Calculated minimum optical phonon frequency and lattice parameter a for crystals with the antifluorite structure

Each row is one of 15 crystals with the antifluorite structure. The minimum optical phonon frequency and lattice parameter a come from calculations with PBEsol. The program was SIESTA.

```
crystal  min. optical phonon at Γ (cm⁻¹)   a (Å)
Rb2S                                  91  7.6658
Mg2Sb                                161  6.9018
Mg2Pb                                180  6.8598
In2Cd                                 93  6.8476
In2Ag                                112  6.5833
In2Pt                                136  6.4040
In2Pd                                134  6.3889
Mg2Si                                277  6.3511
Mg2Pt                                203  6.2229
Ga2Au                                146  6.1294
Al2Au                                231  6.0326
Zn2Pt                                160  5.8654
Li2S                                 336  5.7002
V2Ni                                 229  5.5201
Fe2Ni                                209  5.3836
```

Of all the crystals here, Rb2S has the largest lattice parameter a: 7.6658 Å. At the other end sits Fe2Ni, with 5.3836 Å. Crystals with a higher minimum optical phonon frequency tend to have a smaller lattice parameter a. The rule is not strict. Mg2Sb is an exception. Its minimum optical phonon frequency is higher than that of In2Pd (161 cm⁻¹ against 134 cm⁻¹). Yet its lattice parameter a is larger: 6.9018 Å against 6.3889 Å.